This table records the maximum atomic spin moments calculated for 17 crystals of space group P-3. VASP was used with PBE+U throughout. The mean atomic mass was taken from the formula and was not calculated.

```
crystal	mean atomic mass (u)	max. spin moment of an atom (μB)
Fe2Ag14O9	71	4.2
BaV2P2O8	33	2.7
K6Na8Mn2O9	27	4.5
Na8Mn2Ag6O9	43	4.5
Na8Tl6Co2O9	67	2.6
K14Mn2O9	32	4.5
RbNiRe2O8	54	1.7
Li4V5O12	23	1.8
Na2Mn6AgO12	32	3.7
NaLi2Mn6O12	27	3.7
Gd2Ru12As7	98	6.9
SrFe2Si2O8	29	4.3
SrFe2Ge2O8	36	4.2
Na4Ti3V2O12	25	1.1
LiCrTlF6	42	2.9
RbCrMo2O8	38	2.9
Li2Cr6AgO12	30	2.7
```

- The mean atomic mass and the maximum atomic spin moment appeared unrelated across the table.
- Averaged over the 3 crystals that contain vanadium, the maximum atomic spin moment was 1.9 μB. For the rest it was 3.8 μB.
- The calculated maximum atomic spin moment was largest for Gd2Ru12As7 (6.9 μB) and smallest for Na4Ti3V2O12 (1.1 μB).

These calculations did not establish that all of the crystals can be made. Some of them have been described only on paper.